## Calculated density and mean nearest-neighbour distance of crystals of space group R-3m

The following table holds results for 11 crystals of space group R-3m, namely their density and mean nearest-neighbour distance. These were computed with PBE in VASP 6.6.1. Unlike the other columns, the mean atomic mass needs no calculation, since it is fixed by the formula alone.

| crystal | mean atomic mass (u) | density (g/cm³) | mean nearest-neighbour distance (Å) |
|---|---|---|---|
| CdSnF4 | 51.19 | 5.5 | 2.399 |
| Li2ScNbRh4 | 70.42 | 8.0 | 2.619 |
| Sc2Al3Fe | 37.78 | 3.7 | 2.732 |
| PdIr | 149.32 | 16.7 | 2.717 |
| PtIr | 193.65 | 21.4 | 2.759 |
| Sc8AlBN10 | 26.88 | 4.2 | 2.186 |
| Zr2HfGe2O10 | 44.41 | 7.0 | 2.124 |
| Mg4Hg3O7 | 57.93 | 8.1 | 2.251 |
| ZrHf3Ni7Ge6 | 86.67 | 9.8 | 2.541 |
| NiIr | 125.46 | 16.1 | 2.594 |
| MgPb3Se4 | 120.22 | 7.2 | 2.992 |

Of the crystals in the table, PtIr has the highest density, at 21.4 g/cm³, and Sc2Al3Fe has the lowest, at 3.7 g/cm³. As a general tendency, the density and the mean atomic mass rise together: crystals whose density is higher usually have a higher mean atomic mass.

One exception is Mg4Hg3O7 compared with MgPb3Se4: its density is higher, 8.1 g/cm³ against 7.2 g/cm³, but its mean atomic mass of 57.93 u is lower than the 120.22 u of MgPb3Se4. The atoms of MgPb3Se4 are heavier than those of Mg4Hg3O7, yet MgPb3Se4 is less dense. The reason is the volume per atom, which is 27.72 Å³ for MgPb3Se4 and 11.81 Å³ for Mg4Hg3O7. Since density is the mean atomic mass divided by this volume, the extra room outweighs the heavier atoms. The 3 crystals that contain iridium have a mean density of 18.1 g/cm³, against 6.7 g/cm³ for the rest.